Below are the density, Poisson's ratio, elastic constant C12 and elastic constant C11 of 9 elemental crystals. None of these values is measured: each was calculated with PET-OMAD-S, using UPET.

| crystal | structure | density (g/cm³) | Poisson's ratio | C12 (GPa) | C11 (GPa) |
|---|---|---|---|---|---|
| Si | diamond | 2.326 | 0.2578 | 63.02 | 137.4 |
| Sn | R-3 | 6.455 | 0.2844 | 24.55 | 66.7 |
| P | R-3m | 3.445 | 0.1048 | 38.19 | 206.5 |
| Ge | R-3 | 5.915 | 0.2399 | 38.99 | 111.3 |
| Sc | hcp | 3.159 | 0.2778 | 30.79 | 81.9 |
| Sn | Pm-3m | 7.086 | 0.3607 | 14.08 | 120.5 |
| Si | Pm-3m | 2.949 | 0.3253 | 28.64 | 240.6 |
| Sb | Pm-3m | 7.049 | 0.2869 | 20.36 | 144.9 |
| K | fcc | 0.914 | 0.3461 | 2.99 | 3.6 |

The Poisson's ratio ranges from 0.1048 for P to 0.3607 for Sn (Pm-3m). The elastic constant C12 and the Poisson's ratio broadly move in opposite directions. A crystal with a higher elastic constant C12 will usually have a lower Poisson's ratio, though not always. Compare Si (diamond) with P: Si (diamond) has the higher elastic constant C12 (63.02 GPa against 38.19 GPa) but the higher Poisson's ratio (0.2578 against 0.1048).